Below are the shear modulus, elastic constant C11 and mean nearest-neighbour distance for 17 crystals with the zinc-blende structure. I computed every value with PET-OMat-S+D3(BJ) in UPET.

<table>
<tr><th>crystal</th><th>shear modulus (GPa)</th><th>C11 (GPa)</th><th>mean nearest-neighbour distance (Å)</th></tr>
<tr><td>CdSe</td><td>14</td><td>61</td><td>2.652</td></tr>
<tr><td>HgS</td><td>17</td><td>68</td><td>2.564</td></tr>
<tr><td>CdS</td><td>17</td><td>70</td><td>2.539</td></tr>
<tr><td>InAs</td><td>26</td><td>76</td><td>2.649</td></tr>
<tr><td>GaSb</td><td>31</td><td>77</td><td>2.654</td></tr>
<tr><td>AlSb</td><td>28</td><td>79</td><td>2.665</td></tr>
<tr><td>CdO</td><td>17</td><td>108</td><td>2.214</td></tr>
<tr><td>AlAs</td><td>40</td><td>108</td><td>2.455</td></tr>
<tr><td>GaP</td><td>51</td><td>129</td><td>2.358</td></tr>
<tr><td>AlP</td><td>48</td><td>130</td><td>2.361</td></tr>
<tr><td>MgO</td><td>52</td><td>155</td><td>1.981</td></tr>
<tr><td>ZnO</td><td>39</td><td>161</td><td>1.990</td></tr>
<tr><td>SnC</td><td>90</td><td>207</td><td>2.184</td></tr>
<tr><td>TiC</td><td>49</td><td>208</td><td>2.033</td></tr>
<tr><td>GaN</td><td>107</td><td>261</td><td>1.956</td></tr>
<tr><td>AlN</td><td>127</td><td>297</td><td>1.893</td></tr>
<tr><td>BP</td><td>155</td><td>330</td><td>1.949</td></tr>
</table>

I see a tendency for the elastic constant C11 to be lower where the mean nearest-neighbour distance is larger. I note AlSb as an exception. Against HgS, it has the larger mean nearest-neighbour distance (2.665 Å against 2.564 Å), while its elastic constant C11 is higher (79 GPa against 68 GPa).